The table holds calculated effective hole mass and band gap. It covers 6 crystals that contain platinum. The method is r2SCAN, and the program is VASP. The input structures had been relaxed with PBE+D3(BJ). The column of mean atomic mass comes from the chemical formula alone.

| crystal | hole mass (mₑ) | band gap (eV) | mean atomic mass (u) |
|---|---|---|---|
| HfPtSe2S2 | 0.5 | 0.64 | 99 |
| TiPtS4 | 0.5 | 0.45 | 62 |
| ZrPtSe2S2 | 0.5 | 0.54 | 85 |
| ZrPtS4 | 0.5 | 0.77 | 69 |
| HfPtS4 | 0.6 | 0.87 | 84 |
| PtSnSe2S2 | 0.3 | 0.44 | 89 |

The band gap ranges from 0.44 eV for PtSnSe2S2 to 0.87 eV for HfPtS4. The band gaps mostly follow the effective hole masses. A crystal with a larger effective hole mass usually has a larger band gap.